Crystals that contain phosphorus: elastic constant C11 and mean nearest-neighbour distance

For 13 crystals that contain phosphorus I have computed the elastic constant C11 and mean nearest-neighbour distance with LDA, using SIESTA. The results are collected in the table below.

| crystal | structure | C11 (GPa) | mean nearest-neighbour distance (Å) |
|---|---|---|---|
| BaInP | P6_3/mmc | 54 | 2.9318 |
| Na3P | P6_3/mmc | 59 | 2.8258 |
| Mg2PbP2 | P-4m2 | 91 | 2.6892 |
| AlSbP2 | R3m | 91 | 2.4160 |
| InP | zinc blende | 98 | 2.5360 |
| CsCd4P3 | R-3m | 99 | 2.6731 |
| In3CuP2Te2 | P-4m2 | 104 | 2.5399 |
| Zn2PBr | R3m | 107 | 2.3380 |
| Zn2SiSnP4 | I-4 | 133 | 2.3083 |
| MgAgP | P-62m | 163 | 2.5942 |
| Al2PN | R3m | 176 | 2.0166 |
| InBP2 | P-4m2 | 185 | 2.1603 |
| Ru2P | antifluorite | 478 | 2.3675 |

Looking down the table, I see that the crystals with a larger mean nearest-neighbour distance mostly show a lower elastic constant C11. I note an exception in MgAgP and AlSbP2. Although MgAgP has a larger mean nearest-neighbour distance (2.5942 Å) than AlSbP2 (2.4160 Å), its elastic constant C11 of 163 GPa is higher than the 91 GPa found for AlSbP2. A further exception concerns Ru2P and Zn2SiSnP4: Ru2P has the larger mean nearest-neighbour distance (2.3675 Å against 2.3083 Å), yet its elastic constant C11 of 478 GPa is higher than the 133 GPa of Zn2SiSnP4. The highest elastic constant C11 in the table belongs to Ru2P and the lowest to BaInP. I find Zn2PBr and Ru2P almost equal in mean nearest-neighbour distance (2.3380 Å and 2.3675 Å), yet far apart in elastic constant C11 (107 GPa and 478 GPa).